**Point defects in crystals that contain tin: density of states near the Fermi level and defect formation energy**

This memo covers 17 point defects in crystals that contain tin. Their density of states near the Fermi level and defect formation energy were calculated with GPAW 26.7.0 using PBEsol, and the results are tabulated below.

| crystal | crystal structure | defect | DOS within 0.4 eV of the Fermi level (states/eV per atom) | defect formation energy (eV) |
|---|---|---|---|---|
| Ti2SnCN2 | P3m1 | Sn-on-Ti antisite (next to 6 N), cell of 24 atoms | 0.3 | 6.0 |
| Si4Ge3Sn2C3 | P3m1 | Sn vacancy (4-fold site), cell of 35 atoms | 0.2 | 4.4 |
| Si4GeSn2C5 | P3m1 | Sn vacancy (site 2 of 2), cell of 35 atoms | 0.2 | 3.5 |
| MnAuSn | half-Heusler | Sn vacancy, cell of 23 atoms | 0.4 | 2.8 |
| Si7Sn | P3m1 | Sn vacancy, cell of 31 atoms | 0.2 | 2.5 |
| Ge4Sn | Imm2 | Sn vacancy, cell of 29 atoms | 0.2 | 2.4 |
| Si2GeSn | P3m1 | Sn vacancy, cell of 35 atoms | 0.2 | 2.3 |
| Nb2SnC | P6_3/mmc | C vacancy, cell of 31 atoms | 0.5 | 2.2 |
| CdSnAsP | R3m | Sn vacancy, cell of 27 atoms | 0.3 | 1.5 |
| HfSnTe2S2 | Imma | Sn-on-Te antisite, cell of 24 atoms | 0.3 | 0.7 |
| GeSn2C | R3m | Sn-on-Ge antisite, cell of 28 atoms | 0.2 | 0.7 |
| GeSnAsP | Cm | Sn-on-P antisite, cell of 36 atoms | 0.3 | 0.4 |
| Mg6SnAs | Amm2 | Mg vacancy (next to 10 Mg and 2 Sn), cell of 31 atoms | 0.4 | 0.3 |
| Ge3Sn | P6_3mc | Sn-on-Ge antisite (next to 1 Ge and 3 Sn), cell of 32 atoms | 0.1 | 0.2 |
| Ni4CuAuSn2 | R-3m | Cu-on-Au antisite, cell of 32 atoms | 0.5 | −0.1 |
| Li2ZnPd4Sn | R-3m | Sn-on-Zn antisite, cell of 32 atoms | 0.4 | −0.4 |
| Si3Ge4Sn | P3m1 | F interstitial, cell of 33 atoms | 0.1 | −2.6 |

The highest defect formation energy belongs to the Sn-on-Ti antisite in Ti2SnCN2 (6.0 eV) and the lowest to the F interstitial in Si3Ge4Sn (−2.6 eV). The defect formation energy and the density of states near the Fermi level do not appear to be related in any consistent way here. The defects carry no charge, and the energies quoted assume atoms are exchanged with the pure elements.